Below are 12 films that contain aluminium, each with its band gap, ionisation energy and electron affinity as calculated with LDA in SIESTA 5.4.2. All structures were first relaxed with PBEsol. The calculations here then started from them.

```json
[
  {"crystal": "AlGa2As3(010)", "crystal structure": "Imm2", "film": "6.0 Å", "band gap (eV)": 0.22, "ionisation energy (eV)": 5.334, "electron affinity (eV)": 5.117},
  {"crystal": "Al2GaIn2As5(11-20)", "crystal structure": "R3m", "film": "6.2 Å", "band gap (eV)": 0.33, "ionisation energy (eV)": 5.267, "electron affinity (eV)": 4.934},
  {"crystal": "AlGaSbP(11-20)", "crystal structure": "P3m1", "film": "6.1 Å", "band gap (eV)": 0.35, "ionisation energy (eV)": 5.103, "electron affinity (eV)": 4.751},
  {"crystal": "InAlN2(11-20)", "crystal structure": "R3m", "film": "8.3 Å", "band gap (eV)": 0.89, "ionisation energy (eV)": 5.360, "electron affinity (eV)": 4.465},
  {"crystal": "Al4SiO8(001)", "crystal structure": "C2/m", "film": "22.1 Å", "band gap (eV)": 2.54, "ionisation energy (eV)": 6.938, "electron affinity (eV)": 4.402},
  {"crystal": "Al2TeC(11-20)", "crystal structure": "R3m", "film": "10.8 Å", "band gap (eV)": 0.52, "ionisation energy (eV)": 4.586, "electron affinity (eV)": 4.068},
  {"crystal": "AlGa4As3P2(100)", "crystal structure": "I-4m2", "film": "3.9 Å", "band gap (eV)": 1.66, "ionisation energy (eV)": 5.528, "electron affinity (eV)": 3.870},
  {"crystal": "AlInTeC(11-20)", "crystal structure": "R3m", "film": "3.9 Å", "band gap (eV)": 1.34, "ionisation energy (eV)": 5.133, "electron affinity (eV)": 3.792},
  {"crystal": "TaAlO4(100)", "crystal structure": "C2/m", "film": "5.8 Å", "band gap (eV)": 4.19, "ionisation energy (eV)": 7.883, "electron affinity (eV)": 3.691},
  {"crystal": "CaAl2Si2(11-20)", "crystal structure": "P-3m1", "film": "4.1 Å", "band gap (eV)": 0.68, "ionisation energy (eV)": 4.281, "electron affinity (eV)": 3.603},
  {"crystal": "Sc2AlInN4(11-20)", "crystal structure": "R-3m", "film": "6.3 Å", "band gap (eV)": 0.70, "ionisation energy (eV)": 4.272, "electron affinity (eV)": 3.576},
  {"crystal": "AlN(10-10)", "crystal structure": "wurtzite", "film": "5.4 Å", "band gap (eV)": 2.67, "ionisation energy (eV)": 5.989, "electron affinity (eV)": 3.317}
]
```

Crystals with a larger band gap mostly have a higher ionisation energy too. Sc2AlInN4(11-20) and AlGa2As3(010) go against this. Sc2AlInN4(11-20) has the larger band gap, 0.70 eV to 0.22 eV, while its ionisation energy of 4.272 eV is lower than the 5.334 eV of AlGa2As3(010). The ionisation energy ranges from 4.272 eV for Sc2AlInN4(11-20) up to 7.883 eV for TaAlO4(100).